For 12 crystals that contain lutetium, the effective electron mass, elastic constant C11 and shear modulus were computed with PBEsol, using VASP. The results are given in the table.

```
crystal            structure  electron mass (mₑ)  C11 (GPa)  shear modulus (GPa)
BaNa3LuSe4             P-43m                0.30       46.4                 7.20
LuAl3O6                   R3                0.39      388.2               107.84
LuGaO3      cubic perovskite                0.47      366.4               104.32
LuAl2BiO6              Fm-3m                0.24      377.9               136.35
LuMgNO                P4/mmm                0.17      325.6               130.33
LuYAl2O6                  R3                0.44      332.1                83.07
LuVS4               I4_1/amd                0.49      122.5                23.12
LaLuO3              P6_3/mmc                0.43      231.6                60.21
LuScInN3                I4mm                0.23      372.1               125.85
NaLiLu2O4              I-4m2                0.40      279.4                72.59
La2LuScO6              P-6m2                1.00      226.4                60.94
Na3CaLuSe4             P-43m                0.31       50.8                10.01
```

Crystals with a higher elastic constant C11 mostly have a higher shear modulus as well, though this is a tendency and not a strict rule. Compare LuAl3O6 with LuMgNO. Although LuAl3O6 has the higher elastic constant C11 (388.2 GPa versus 325.6 GPa), its shear modulus of 107.84 GPa is lower than the 130.33 GPa of LuMgNO. The mean elastic constant C11 is 125.5 GPa for the 3 crystals that contain sodium and 304.8 GPa for all others.